Transverse speed of sound, longitudinal speed of sound, entropy at 298 K and bulk modulus across crystals that contain yttrium, calculated values

For 8 crystals that contain yttrium I calculated the transverse speed of sound, longitudinal speed of sound, entropy at 298 K and bulk modulus with PBEsol in VASP. The results are in the table that follows.

```
crystal	structure	transverse speed of sound (km/s)	longitudinal speed of sound (km/s)	entropy at 298 K (J/(K·mol of atoms))	bulk modulus (GPa)
LaY	P4/mmm	1.89	3.26	50.3	33.8
YTlTe2	R-3m	1.77	3.06	49.5	35.8
Cs2NaYF6	Fm-3m	2.10	3.75	35.2	36.6
Y3ScSb4	Pm-3m	2.51	4.41	38.3	66.1
YTaSe4	P2/c	1.70	3.73	38.8	67.4
Y2BiAs	P4/mmm	2.42	4.20	39.7	69.4
Y3AgIr2	P-3m1	2.09	4.17	42.5	119.6
YTi3N4	Pm-3m	5.48	9.16	18.4	248.9
```

Of all entries, LaY shows the highest entropy at 298 K (50.3 J/(K·mol of atoms)), while YTi3N4 shows the lowest entropy at 298 K (18.4 J/(K·mol of atoms)). Crystals with a higher entropy at 298 K tend to have a lower longitudinal speed of sound, though not in every case. One exception is Y2BiAs: its entropy at 298 K is higher than that of Cs2NaYF6 (39.7 J/(K·mol of atoms) against 35.2 J/(K·mol of atoms)), yet its longitudinal speed of sound is higher (4.20 km/s against 3.75 km/s).